### Formation energy, effective hole mass and volume per atom across a set of crystals of space group C222

The table below gives the formation energy, effective hole mass and volume per atom of 12 crystals of space group C222, calculated with r2SCAN in VASP 6.6.1. Unlike the other columns, the mean atomic mass needs no calculation, since the formula alone fixes it.

| crystal | formation energy (eV/atom) | mean atomic mass (u) | hole mass (mₑ) | volume per atom (Å³) |
|---|---|---|---|---|
| TiSi2O6 | −3.0966 | 22.2 | 2.086 | 15.6 |
| In6AsP5 | −0.3726 | 76.6 | 0.144 | 26.2 |
| Y2Sc5InN8 | −1.8275 | 39.3 | 0.402 | 12.5 |
| AlGa2In2P5 | −0.4816 | 55.1 | 0.248 | 22.4 |
| Si2SnO6 | −2.4922 | 30.1 | 1.954 | 16.2 |
| Mg3Te2Se | −1.0681 | 67.8 | 0.544 | 27.6 |
| ZnBe2H6 | 0.0004 | 9.9 | 1.115 | 10.0 |
| Al4Cu2AsPSe4 | −0.7260 | 54.7 | 0.502 | 21.6 |
| Al2B4PN5 | −0.8724 | 16.5 | 0.675 | 8.3 |
| Al5InAs6 | −0.5867 | 58.3 | 0.249 | 23.7 |
| Al6SbAs4P | −0.5651 | 51.2 | 0.290 | 23.4 |
| Al3SbAs2 | −0.4754 | 58.8 | 0.261 | 25.0 |

As a rule, the crystals with a higher mean atomic mass also have a larger volume per atom, though the rule is not strict. The tendency does not hold everywhere. Take In6AsP5 and Mg3Te2Se: In6AsP5 has the higher mean atomic mass, 76.6 u against 67.8 u, but its volume per atom of 26.2 Å³ is smaller than the 27.6 Å³ of Mg3Te2Se.

Keep in mind that such calculations say nothing about whether every one of these crystals can actually be made, and some are known only on paper.